This table holds the mean nearest-neighbour distance, density of states near the Fermi level and formation energy of 13 crystals of four elements. The numbers come from r2SCAN calculations run in VASP.

| crystal | structure | mean nearest-neighbour distance (Å) | DOS within 0.2 eV of the Fermi level (states/eV per atom) | formation energy (eV/atom) |
|---|---|---|---|---|
| HfNbW2Mo4 | P4/mmm | 2.77 | 0.56 | −0.0888 |
| HfTi2TaSi4 | Pmm2 | 2.59 | 0.47 | −0.4144 |
| TiVCN | P4mm | 2.07 | 0.55 | −1.1987 |
| Mn2FeNiO6 | R3 | 1.93 | 0.23 | −1.7658 |
| Zr2Hf2CN3 | P3m1 | 2.27 | 0.25 | −1.6972 |
| Ni3PtSi2Ge2 | Pm | 2.34 | 0.29 | −0.4168 |
| TaNb2Ru2W | P4mm | 2.74 | 0.80 | −0.2539 |
| HfNiIr2Si4 | Pm | 2.38 | 0.44 | −0.5400 |
| AgAuSeS | R3m | 2.43 | 0.81 | 0.1033 |
| CoCu2GeTe4 | I-42m | 2.57 | 0.22 | −0.1126 |
| BaAl2SnO6 | P4/mmm | 2.01 | 0.13 | −2.4967 |
| Al2Co4Si3Ge | Cm | 2.29 | 0.29 | −0.4045 |
| Zr2HfNiSi4 | Pm | 2.48 | 0.51 | −0.6173 |

Compare the mean nearest-neighbour distance and formation energy columns. Mostly, where the mean nearest-neighbour distance is larger, the formation energy is higher too. Take Zr2HfNiSi4 and Al2Co4Si3Ge. The mean nearest-neighbour distance of Zr2HfNiSi4 is larger (2.48 Å vs. 2.29 Å), but its formation energy is lower (−0.6173 eV/atom vs. −0.4045 eV/atom). This goes against the trend. Compare HfTi2TaSi4 with AgAuSeS as well. The mean nearest-neighbour distance is 2.59 Å for HfTi2TaSi4 and 2.43 Å for AgAuSeS. So HfTi2TaSi4 has the larger mean nearest-neighbour distance. But the formation energy of HfTi2TaSi4 (−0.4144 eV/atom) is lower than that of AgAuSeS (0.1033 eV/atom). This is a further exception. Zr2Hf2CN3 and Al2Co4Si3Ge have almost the same mean nearest-neighbour distance, 2.27 Å and 2.29 Å. Their formation energy differs clearly: −1.6972 eV/atom for Zr2Hf2CN3, −0.4045 eV/atom for Al2Co4Si3Ge.